# Volume per atom and bulk modulus for a set of crystals that contain iron

Table 1 lists the volume per atom and bulk modulus of 9 crystals that contain iron, calculated at the EAM level with LAMMPS.

```
crystal	volume per atom (Å³)	bulk modulus (GPa)
FePdPt2 (Pmmm)	13.815	255.05
Fe4Ni3Pt (P4/mmm)	11.487	153.90
FeCo6Pt (P4/mmm)	11.501	175.37
FeCo2Pd4 (R-3m)	13.467	188.02
Fe2NiPd (P3m1)	12.511	131.81
Fe2NiPdPt2 (Cm)	12.841	201.70
FeCoNi2 (P4/mmm)	11.148	160.49
Fe5Pd4Pt (P4/mmm)	13.242	180.78
FeCo2Pd2 (R3m)	12.887	172.72
```

Of all entries, FePdPt2 has the highest bulk modulus (255.05 GPa) and Fe2NiPd the lowest (131.81 GPa). Crystals with a higher bulk modulus tend to have a larger volume per atom as well. One departure from this trend involves Fe2NiPdPt2 and Fe5Pd4Pt: although the bulk modulus of Fe2NiPdPt2 is higher (201.70 GPa versus 180.78 GPa), its volume per atom, 12.841 Å³, is smaller than that of Fe5Pd4Pt, 13.242 Å³. Averaged over the 4 crystals that contain nickel, the bulk modulus is 161.97 GPa. The remaining ones average 194.39 GPa.